# Calculated maximum zone-centre phonon frequency without LO shift and minimum optical phonon frequency for crystals of space group P4/mmm

Calculations with PBEsol in GPAW 26.7.0 were carried out for 19 crystals of space group P4/mmm, and the resulting maximum zone-centre phonon frequency without LO shift and minimum optical phonon frequency are tabulated below.

| crystal | max. phonon at Γ, no LO shift (cm⁻¹) | min. optical phonon at Γ (cm⁻¹) |
|---|---|---|
| Rb2SnPbI6 | 122.1 | −30 |
| CsRbCl2 | 130.1 | 34 |
| BaPd2Sb2 | 190.0 | 52 |
| Ba2SeS | 147.3 | 57 |
| BaPd2As2 | 220.0 | 81 |
| Mg4GeSn | 303.6 | 84 |
| Ga2FePt | 259.5 | 88 |
| TeSe | 149.9 | 89 |
| BaPd2P2 | 329.1 | 93 |
| CaCuO2 | 611.6 | 110 |
| TiCu2Au | 231.7 | 127 |
| Al4CuRu | 316.1 | 127 |
| Ti2AlPt | 316.6 | 130 |
| TaAlCo2 | 349.9 | 145 |
| Al2RhRu | 387.8 | 147 |
| CuW | 245.9 | 154 |
| TiAl5Cu | 350.9 | 159 |
| FePd | 253.0 | 176 |
| Al2CoRu | 390.5 | 185 |

A minimum optical phonon frequency of 185 cm⁻¹ is calculated for Al2CoRu, the highest value in the table. The lowest, −30 cm⁻¹, belongs to Rb2SnPbI6. Where the maximum zone-centre phonon frequency without LO shift is higher, the minimum optical phonon frequency is usually higher too. An exception is CaCuO2: its maximum zone-centre phonon frequency without LO shift is higher than that of FePd (611.6 cm⁻¹ against 253.0 cm⁻¹), yet its minimum optical phonon frequency is lower (110 cm⁻¹ against 176 cm⁻¹). For BaPd2P2 93 cm⁻¹, BaPd2As2 81 cm⁻¹, BaPd2Sb2 52 cm⁻¹, differing only in one element taken down a group, each step lowers the minimum optical phonon frequency. For the 6 crystals that contain aluminium, the minimum optical phonon frequency averages 149 cm⁻¹. The remaining crystals average 86 cm⁻¹. Any phonon frequency shown as negative is to be read as imaginary. An imaginary frequency is taken to mean that the structure is not stable in this form.